Crystals that contain calcium: maximum zone-centre phonon frequency without LO shift, Poisson's ratio, volume per atom and elastic constant C11

The table below lists the maximum zone-centre phonon frequency without LO shift, Poisson's ratio, volume per atom and elastic constant C11 of 10 crystals that contain calcium, which we calculate with r2SCAN in the unnamed code.

\begin{tabular}{lrrrrr}
\hline
crystal & structure & max. phonon at Γ, no LO shift (cm⁻¹) & Poisson's ratio & volume per atom (Å³) & C11 (GPa) \\
\hline
Ca6SiBiN2 & Fm-3m & 418 & 0.193 & 22.571 & 122 \\
CaMgGe & half-Heusler & 228 & 0.214 & 25.733 & 104 \\
CaMgHf2P4 & P4/mmm & 415 & 0.233 & 19.315 & 227 \\
CaTiO3 & cubic perovskite & 589 & 0.251 & 11.429 & 372 \\
CaCoNiSi2 & I-4m2 & 376 & 0.252 & 14.893 & 207 \\
SrCaSn2O6 & P4/mmm & 809 & 0.259 & 13.168 & 329 \\
BaCaHf2O6 & P4/mmm & 831 & 0.265 & 14.086 & 354 \\
CaCdGeP2 & P6\_3mc & 311 & 0.275 & 23.328 & 103 \\
CaNbO3 & cubic perovskite & 655 & 0.339 & 12.772 & 386 \\
Ca2CdHgS4 & P3m1 & 329 & 0.417 & 28.314 & 64 \\
\hline
\end{tabular}

For elastic constant C11, the values run between 64 GPa for Ca2CdHgS4 and 386 GPa for CaNbO3. In most cases, a larger volume per atom goes together with a lower elastic constant C11. Compare CaMgGe with CaCdGeP2: CaMgGe has the larger volume per atom, 25.733 Å³ against 23.328 Å³, while its elastic constant C11 of 104 GPa is higher than the 103 GPa of CaCdGeP2. For the 4 crystals that contain oxygen, the mean elastic constant C11 is 360 GPa. For all others it is 138 GPa.

The calculations do not establish that each crystal can be made, and a few of them exist only on paper.